Crystals of space group R3 that contain oxygen: elastic constant C44, elastic constant C33 and lattice parameter a

The calculations used PBE in the unnamed plane-wave code and cover 9 crystals of space group R3 that contain oxygen. For each, the table gives the elastic constant C44, elastic constant C33 and lattice parameter a. Calculations such as these cannot show whether every crystal in the set can be made. Some are known only on paper.

| crystal | C44 (GPa) | C33 (GPa) | a (Å) |
|---|---|---|---|
| Li2TaSbO6 | 116.64 | 276 | 5.188 |
| Mg2SiGeO6 | 82.40 | 301 | 4.902 |
| Li2TaPO6 | 145.31 | 335 | 4.954 |
| Cd2GeSnO6 | 70.96 | 185 | 5.379 |
| LuSc3Al2Ga2O12 | 73.99 | 224 | 5.201 |
| Li2TaAsO6 | 126.25 | 303 | 5.058 |
| Zn2GeSnO6 | 73.95 | 263 | 5.221 |
| Mg2TiSiO6 | 79.85 | 282 | 4.962 |
| LaSc2GaO6 | 59.91 | 206 | 5.478 |

A higher elastic constant C44 generally goes with a higher elastic constant C33, although not in every case. The tendency does not hold for Li2TaSbO6 and Mg2SiGeO6. Although Li2TaSbO6 has a higher elastic constant C44, 116.64 GPa compared with 82.40 GPa, its elastic constant C33 of 276 GPa is lower than the 301 GPa of Mg2SiGeO6. Separating the 3 crystals that contain tantalum from the rest gives mean elastic constant C44 values of 129.40 GPa and 73.51 GPa, respectively. Across the table, the elastic constant C44 spans from 59.91 GPa for LaSc2GaO6 up to 145.31 GPa for Li2TaPO6. Moving one element down its group gives the series Li2TaPO6 145.31 GPa, Li2TaAsO6 126.25 GPa, Li2TaSbO6 116.64 GPa, and the elastic constant C44 drops at every step.